Minimum direct gap and ionisation energy across films with (11-20) faces

We calculate the minimum direct gap and ionisation energy of 10 films with (11-20) faces with PBE+D3(BJ), using CP2K 2026.2, and collect the results below. The crystal structures come from an earlier relaxation with PBE.

```
crystal          crystal structure   film  minimum direct gap (eV)  ionisation energy (eV)
AlGaO3(11-20)                  R-3  4.9 Å                    1.944                    6.86
Ga2AsN(11-20)                 P3m1  3.6 Å                    2.049                    5.27
GaAlSb2(11-20)                 R3m  4.4 Å                    1.382                    4.97
GaInAsN(11-20)                P3m1  5.7 Å                    0.703                    5.15
GaIn4P5(11-20)                 R3m  8.3 Å                    1.333                    5.39
AlGaPN(11-20)                  R3m  3.5 Å                    2.663                    5.86
Ga3SbAs2(11-20)               P3m1  8.4 Å                    0.961                    4.68
LiAlO2(11-20)                 R-3m  5.7 Å                    3.516                    5.99
GeSn4C3(11-20)                 R3m  7.5 Å                    0.476                    4.66
Ga2CS(11-20)                   R3m  7.0 Å                    1.110                    5.20
```

Crystals with a larger minimum direct gap mostly have a higher ionisation energy as well. The trend fails for GaAlSb2(11-20) against Ga2CS(11-20): GaAlSb2(11-20) leads in minimum direct gap (1.382 eV against 1.110 eV), but its ionisation energy is lower (4.97 eV against 5.20 eV). The ionisation energy ranges from 4.66 eV for GeSn4C3(11-20) up to 6.86 eV for AlGaO3(11-20).